The table below lists the minimum direct gaps of 11 crystals that contain magnesium, which we calculate with PBE0 in VASP. We use crystal structures that were relaxed beforehand with r2SCAN. Unlike the other values, the mean atomic mass follows from the formula and requires no calculation.

```json
[
  {"crystal": "Mg3Zn3Al4N8 (C2)", "minimum direct gap (eV)": 4.2, "mean atomic mass (u)": 27.17},
  {"crystal": "MgVAsO6 (Cm)", "minimum direct gap (eV)": 4.7, "mean atomic mass (u)": 27.35},
  {"crystal": "MgZrO3 (P4mm)", "minimum direct gap (eV)": 4.9, "mean atomic mass (u)": 32.71},
  {"crystal": "Mg5SeS4 (I-4m2)", "minimum direct gap (eV)": 4.8, "mean atomic mass (u)": 32.87},
  {"crystal": "Mg4CdS5 (R3m)", "minimum direct gap (eV)": 4.1, "mean atomic mass (u)": 36.99},
  {"crystal": "Mg6Se5S (R3)", "minimum direct gap (eV)": 4.4, "mean atomic mass (u)": 47.73},
  {"crystal": "Mg2BeCd2HgSe6 (Pm)", "minimum direct gap (eV)": 2.7, "mean atomic mass (u)": 79.74},
  {"crystal": "Mg3Cd3Te4S2 (Pm)", "minimum direct gap (eV)": 2.4, "mean atomic mass (u)": 82.06},
  {"crystal": "Mg3Pb5SeS7 (R3m)", "minimum direct gap (eV)": 1.8, "mean atomic mass (u)": 88.27},
  {"crystal": "MgHgSe2 (R3m)", "minimum direct gap (eV)": 1.8, "mean atomic mass (u)": 95.71},
  {"crystal": "MgHgSe2 (P3m1)", "minimum direct gap (eV)": 1.2, "mean atomic mass (u)": 95.71}
]
```

The mean atomic mass and the minimum direct gap largely run against each other: a higher mean atomic mass usually comes with a smaller minimum direct gap. An exception is Mg5SeS4: its mean atomic mass of 32.87 u is higher than that of Mg3Zn3Al4N8 (27.17 u), while its minimum direct gap of 4.8 eV is larger than that of Mg3Zn3Al4N8 (4.2 eV). The minimum direct gap is largest for MgZrO3, at 4.9 eV, and smallest for MgHgSe2 (P3m1), at 1.2 eV. Not every crystal here is known to exist outside of calculations, and this kind of calculation cannot settle whether it can be made.